Films that contain aluminium: mean nearest-neighbour distance and work function

The table below holds calculated values of mean nearest-neighbour distance and work function for 15 films that contain aluminium. All of them come from r2SCAN runs in the unnamed code.

```
crystal         crystal structure                     film  mean nearest-neighbour distance (Å)  work function (eV)
Ti3AlN4(11-20)               P3m1                    4.8 Å                                1.882                 3.2
Ti2AlO5(001)                 Cmcm                    4.8 Å                                1.811                 3.4
SrAlGe(11-20)               P-6m2                   12.9 Å                                2.782                 3.7
ThLuAl6(11-20)              P-6m2                   12.6 Å                                2.796                 3.8
TiAl4(11-20)                 R-3m                    5.9 Å                                2.725                 4.0
AlCu(100)                       –   9 Å, Al at the surface                                2.451                 4.0
AlIn5Sn(100)                    –  12 Å, Sn at the surface                                3.016                 4.1
AlCu2Sn2(0001)                  –  13 Å, Al at the surface                                2.602                 4.2
AlInBi2(010)                 Amm2                   12.1 Å                                2.926                 4.3
ZrAl3(100)                 I4/mmm                    8.0 Å                                2.821                 4.3
AlCu8(100)                      –   8 Å, Cu at the surface                                2.476                 4.5
Al2CoNi(001)                 P2_1                   18.3 Å                                2.369                 4.5
AlCo(001)                   P2_13                   11.5 Å                                2.361                 4.5
Al2Cu(100)                 I4/mcm                    6.1 Å                                2.486                 4.7
Al5Co4Ru(110)              P4/mmm                    8.1 Å                                2.425                 4.9
```

Sorting by the work function leaves the mean nearest-neighbour distance without any clear pattern. Averaged over the 3 crystals that contain titanium, the work function is 3.5 eV. The remaining crystals average 4.3 eV. Ti3AlN4(11-20) shows the smallest work function, 3.2 eV, and Al5Co4Ru(110) the largest, 4.9 eV.